Effective electron mass and band gap calculated for crystals that contain zirconium

For 6 crystals that contain zirconium, the effective electron mass and band gap were obtained from PBEsol calculations in VASP 6.6.1 and are collected in the following table. All calculations were performed on geometries previously relaxed with PBE.

| crystal | structure | electron mass (mₑ) | band gap (eV) |
|---|---|---|---|
| ZrSnPb2O6 | P4/mmm | 0.290 | 2.180 |
| Zr3Si3N8 | R-3m | 0.508 | 0.984 |
| ZrSiO4 | P2 | 0.623 | 4.878 |
| Ca2ZrPbO6 | P4/mmm | 0.313 | 1.871 |
| Zr3HfO8 | P-4m2 | 0.845 | 4.044 |
| ZrGe2N4 | R3m | 0.132 | 0.740 |

In most cases, the effective electron mass is larger where the band gap is larger. This tendency does not hold for ZrSnPb2O6 and Zr3Si3N8. Although ZrSnPb2O6 has the larger band gap of the two (2.180 eV against 0.984 eV), its effective electron mass, 0.290 mₑ, is smaller than that of Zr3Si3N8, 0.508 mₑ. Among the crystals considered, ZrSiO4 has the largest band gap, at 4.878 eV, while the smallest band gap, 0.740 eV, is obtained for ZrGe2N4.

With PBEsol, the calculated band gaps typically fall short of those obtained by measurement.